Calculated energy above the bulk, density of states near the Fermi level, mean nearest-neighbour distance and band gap of 13 sheets that contain sulfur. Method r2SCAN+D3(BJ), program unnamed.

| crystal | form | energy above the bulk (J/m²) | DOS within 0.2 eV of the Fermi level (states/eV per atom) | mean nearest-neighbour distance (Å) | band gap (eV) |
|---|---|---|---|---|---|
| NbWSe2S2 | single layer | 0.509 | 0.464 | 2.46 | 0.0 |
| NbS2 | 3 layers | 0.468 | 0.921 | 2.47 | 0.0 |
| TaVS5 | single layer | 0.253 | 0.205 | 2.23 | 0.0 |
| TiSeS | 2 layers | 0.438 | 0.138 | 2.46 | 0.0 |
| NbSnS4 | 4 layers | 0.381 | 0.425 | 2.48 | 0.0 |
| ReMoSeS3 | single layer | 0.480 | 0.523 | 2.40 | 0.0 |
| NbSnSeS3 | single layer | 0.325 | 0.176 | 2.48 | 0.0 |
| NbW2S6 | single layer | 0.485 | 0.304 | 2.41 | 0.0 |
| VSnS4 | single layer | 0.342 | 0.201 | 2.43 | 0.0 |
| TaS2 | 4 layers | 0.472 | 0.759 | 2.47 | 0.0 |
| VS2 | single layer | 0.504 | 0.761 | 2.34 | 0.0 |
| HfTaNb2S8 | single layer | 0.437 | 0.358 | 2.47 | 0.0 |
| Hf2Te3S | 2 layers | 0.285 | 0.135 | 2.70 | 0.0 |

NbWSe2S2 tops the table in energy above the bulk with 0.509 J/m², and TaVS5 comes last with 0.253 J/m². Crystals with a higher energy above the bulk mostly have a higher density of states near the Fermi level. Against the trend, NbWSe2S2 has a higher energy above the bulk than NbS2, 0.509 J/m² against 0.468 J/m², while its density of states near the Fermi level of 0.464 states/eV per atom is lower than the 0.921 states/eV per atom of NbS2. Averaged over the 3 crystals that contain tin, energy above the bulk is 0.349 J/m². The remaining crystals average 0.433 J/m².